# Maximum zone-centre phonon frequency without LO shift and lattice parameter a of crystals of space group I4/m

Below, the table shows the maximum zone-centre phonon frequency without LO shift and lattice parameter a of 8 crystals of space group I4/m, as we calculate them with PBE in CP2K.

\begin{tabular}{lrr}
\hline
crystal & max. phonon at Γ, no LO shift (cm⁻¹) & a (Å) \\
\hline
Sr2HfTiO6 & 795.78 & 5.68 \\
Na4IrO4 & 684.02 & 7.18 \\
Ca2ZrTiO6 & 798.78 & 5.57 \\
ZrTiPb2O6 & 763.15 & 5.75 \\
Sr2TiRuO6 & 766.22 & 5.59 \\
Sr2TiPbO6 & 690.10 & 5.75 \\
Sr2ZrTiO6 & 782.72 & 5.71 \\
Sr2TiSnO6 & 735.08 & 5.68 \\
\hline
\end{tabular}

Ca2ZrTiO6 has the highest maximum zone-centre phonon frequency without LO shift in the table (798.78 cm⁻¹), and Na4IrO4 has the lowest maximum zone-centre phonon frequency without LO shift (684.02 cm⁻¹). As a rule, the table shows a smaller lattice parameter a for crystals whose maximum zone-centre phonon frequency without LO shift is higher. Sr2HfTiO6 does not follow this trend. Its maximum zone-centre phonon frequency without LO shift is higher than that of Sr2TiRuO6 (795.78 cm⁻¹ against 766.22 cm⁻¹), but its lattice parameter a is larger (5.68 Å against 5.59 Å). The mean maximum zone-centre phonon frequency without LO shift is 781.55 cm⁻¹ for the 3 crystals that contain zirconium, compared with 734.24 cm⁻¹ for the rest of the table.